The following table summarises the band gap, electron affinity and ionisation energy obtained so far for 6 films that contain phosphorus. Every value comes from a calculation with r2SCAN, run in the unnamed code. The geometries entering these calculations come from an earlier relaxation with PBE.

| crystal | crystal structure | film | band gap (eV) | electron affinity (eV) | ionisation energy (eV) |
|---|---|---|---|---|---|
| BaCaGa4P4(11-20) | P-3m1 | 7.9 Å | 0.30 | 3.08 | 3.38 |
| Al2AsP(010) | Cm | 4.0 Å | 2.42 | 3.66 | 6.09 |
| In5AsP4(100) | Imm2 | 8.5 Å | 1.44 | 3.96 | 5.40 |
| Ga6Sb3AsP2(10-10) | P31m | 18.7 Å | 0.40 | 4.21 | 4.61 |
| Al3InSb2P2(010) | Cm | 10.6 Å | 1.10 | 4.28 | 5.38 |
| Ga3InP4(11-20) | P3m1 | 5.9 Å | 1.37 | 4.44 | 5.81 |

In most cases, the crystals whose ionisation energy is higher are also those whose band gap is larger. Against this trend, Ga3InP4(11-20) combines a higher ionisation energy than In5AsP4(100) (5.81 eV versus 5.40 eV) with a band gap that is smaller (1.37 eV versus 1.44 eV). The largest band gap in the table belongs to Al2AsP(010) (2.42 eV), and the smallest to BaCaGa4P4(11-20) (0.30 eV). If we group together the 3 crystals that contain gallium, their mean band gap comes to 0.69 eV, while the other crystals average 1.65 eV.